### Calculated Debye temperature and mean nearest-neighbour distance of crystals of space group Pmma

The data set covers 16 crystals of space group Pmma. Their Debye temperature and mean nearest-neighbour distance are computed values, from PET-MAD-S 1.6 calculations run in UPET.

| crystal | elastic Debye temperature (K) | mean nearest-neighbour distance (Å) |
|---|---|---|
| VWB4 | 691.18 | 1.930 |
| TiNbSi4 | 596.66 | 2.496 |
| HfWO5 | 464.26 | 1.915 |
| SiGe | 416.65 | 2.385 |
| IrMoO5 | 414.67 | 1.885 |
| NbWCO | 409.44 | 2.121 |
| NbWPC | 399.72 | 2.242 |
| NbWAsC | 372.69 | 2.266 |
| ZrTaV4 | 325.30 | 2.655 |
| MgHfZn4 | 323.80 | 2.677 |
| HfTiGe2 | 262.47 | 2.681 |
| TaNbPd2 | 253.96 | 2.706 |
| Pt2SiGe | 236.30 | 2.469 |
| GeSn | 231.51 | 2.605 |
| Na2Mg2SbAs | 226.23 | 2.843 |
| Cu3AuSn4 | 215.88 | 2.653 |

On the whole, Debye temperature and mean nearest-neighbour distance move in opposite directions: where the Debye temperature is higher, the mean nearest-neighbour distance tends to be smaller. TiNbSi4 and NbWCO go against this tendency. The Debye temperature of TiNbSi4 is higher (596.66 K compared with 409.44 K), but its mean nearest-neighbour distance, at 2.496 Å, is larger than the 2.121 Å of NbWCO. SiGe (416.65 K) and IrMoO5 (414.67 K) are almost matched in Debye temperature, yet their mean nearest-neighbour distance differs noticeably, at 2.385 Å and 1.885 Å respectively.